## Point defects in crystals that contain indium: gap between filled and empty levels and maximum atomic spin moment

What follows is a table of 6 point defects in crystals that contain indium. The gap between filled and empty levels and maximum atomic spin moment in it were calculated at the PBE level with CP2K. Before these calculations, the structures had been relaxed with a different method, PBEsol.

```
crystal     crystal structure                                      defect  gap between filled and empty levels (eV)  max. spin moment of an atom (μB)
Al4InSb5                  R3m                  Ti-doped, cell of 30 atoms                                       0.0                              1.17
Ga2InN3                    Cm  Ga vacancy (site 1 of 4), cell of 23 atoms                                       0.1                              0.84
Zn2Al3InO8                 Cm                   N-doped, cell of 28 atoms                                       0.4                              0.70
Sc2Al3InN6               P31m                   O-doped, cell of 36 atoms                                       0.0                              0.41
ScAl4InN6                  Cm                  Pb-doped, cell of 36 atoms                                       0.0                              0.26
Rb3InS3                  C2/m                  Pb-doped, cell of 28 atoms                                       0.2                              0.24
```

If you take the 3 entries that contain nitrogen, their gap between filled and empty levels averages 0.0 eV. For the others the average is 0.2 eV. Gap between filled and empty levels and maximum atomic spin moment don't seem to be connected in any obvious way here.